Here we compare 11 sheets that contain gallium. For each, the table gives the minimum direct gap, mean nearest-neighbour distance and interlayer binding energy. These were calculated with PBE+D3(BJ), using GPAW.

```json
[
  {"crystal": "GaS", "form": "parallel, S over S", "minimum direct gap (eV)": 2.340, "mean nearest-neighbour distance (Å)": 2.356, "binding energy of the two layers (J/m²)": 0.187},
  {"crystal": "GaInSeS", "form": "turned 180°, S over Se", "minimum direct gap (eV)": 1.425, "mean nearest-neighbour distance (Å)": 2.508, "binding energy of the two layers (J/m²)": 0.189},
  {"crystal": "Ga2TeSe", "form": "parallel, Se over Te", "minimum direct gap (eV)": 0.915, "mean nearest-neighbour distance (Å)": 2.518, "binding energy of the two layers (J/m²)": 0.192},
  {"crystal": "Ga2SeS", "form": "parallel, S over Se", "minimum direct gap (eV)": 1.867, "mean nearest-neighbour distance (Å)": 2.419, "binding energy of the two layers (J/m²)": 0.192},
  {"crystal": "GaInSe2", "form": "turned 180°, Se over Se", "minimum direct gap (eV)": 1.327, "mean nearest-neighbour distance (Å)": 2.571, "binding energy of the two layers (J/m²)": 0.195},
  {"crystal": "GaSe", "form": "parallel, Se over Se", "minimum direct gap (eV)": 1.742, "mean nearest-neighbour distance (Å)": 2.468, "binding energy of the two layers (J/m²)": 0.195},
  {"crystal": "GaInS2", "form": "parallel, S over Ga", "minimum direct gap (eV)": 1.520, "mean nearest-neighbour distance (Å)": 2.447, "binding energy of the two layers (J/m²)": 0.282},
  {"crystal": "GaTe", "form": "turned 180°, Te over Ga", "minimum direct gap (eV)": 1.349, "mean nearest-neighbour distance (Å)": 2.564, "binding energy of the two layers (J/m²)": 0.300},
  {"crystal": "GaInTe2", "form": "turned 180°, Te over In", "minimum direct gap (eV)": 0.993, "mean nearest-neighbour distance (Å)": 2.691, "binding energy of the two layers (J/m²)": 0.302},
  {"crystal": "GaInTeSe", "form": "parallel, Te over In", "minimum direct gap (eV)": 1.127, "mean nearest-neighbour distance (Å)": 2.643, "binding energy of the two layers (J/m²)": 0.302},
  {"crystal": "GaSbSe2S", "form": "parallel, Se over Se", "minimum direct gap (eV)": 0.994, "mean nearest-neighbour distance (Å)": 2.626, "binding energy of the two layers (J/m²)": 0.357}
]
```

The mean nearest-neighbour distance and the minimum direct gap tend to move in opposite directions. A larger mean nearest-neighbour distance mostly comes with a smaller minimum direct gap. Compare GaInTeSe with Ga2TeSe. The mean nearest-neighbour distance of GaInTeSe is larger, 2.643 Å against 2.518 Å. But the minimum direct gap of GaInTeSe is larger, 1.127 eV against 0.915 eV. Consider the 4 crystals that contain tellurium. Their minimum direct gap averages 1.096 eV. For all other crystals, the average is 1.602 eV.